The table below lists the calculated effective electron mass, effective hole mass and volume per atom of 9 crystals of four elements, obtained with SG4 in VASP 6.6.1.

```json
[
  {"crystal": "MgZnCd2Te4 (Amm2)", "electron mass (mₑ)": 0.090, "hole mass (mₑ)": 0.212, "volume per atom (Å³)": 32.3},
  {"crystal": "MgGeSbAs (I2_12_12_1)", "electron mass (mₑ)": 0.051, "hole mass (mₑ)": 0.090, "volume per atom (Å³)": 27.4},
  {"crystal": "MgZnCd2Se4 (Amm2)", "electron mass (mₑ)": 0.096, "hole mass (mₑ)": 0.242, "volume per atom (Å³)": 26.2},
  {"crystal": "Ba2GaIn3O8 (P3)", "electron mass (mₑ)": 0.287, "hole mass (mₑ)": 0.895, "volume per atom (Å³)": 18.2},
  {"crystal": "YBi3Se2O4 (Amm2)", "electron mass (mₑ)": 0.551, "hole mass (mₑ)": 0.513, "volume per atom (Å³)": 17.8},
  {"crystal": "YBiSeO2 (Cmcm)", "electron mass (mₑ)": 0.546, "hole mass (mₑ)": 0.563, "volume per atom (Å³)": 17.5},
  {"crystal": "Y3BiSe2O4 (Amm2)", "electron mass (mₑ)": 0.886, "hole mass (mₑ)": 0.606, "volume per atom (Å³)": 17.3},
  {"crystal": "MgZnCd2O4 (Amm2)", "electron mass (mₑ)": 0.100, "hole mass (mₑ)": 0.270, "volume per atom (Å³)": 13.9},
  {"crystal": "Mg2AlGa3O8 (R-3m)", "electron mass (mₑ)": 0.303, "hole mass (mₑ)": 1.413, "volume per atom (Å³)": 10.2}
]
```

Of all entries, Mg2AlGa3O8 shows the largest effective hole mass, 1.413 mₑ, and MgGeSbAs the smallest, 0.090 mₑ. Looking down the table, the crystals with a larger effective hole mass mostly show a larger effective electron mass as well. Still, there are departures from the trend, such as Ba2GaIn3O8 and YBi3Se2O4. Here Ba2GaIn3O8 has the larger effective hole mass, at 0.895 mₑ against 0.513 mₑ, while its effective electron mass is smaller, at 0.287 mₑ against 0.551 mₑ. Taken as a group, the 6 crystals that contain oxygen show a mean effective hole mass of 0.710 mₑ. For the remaining crystals the mean is 0.181 mₑ.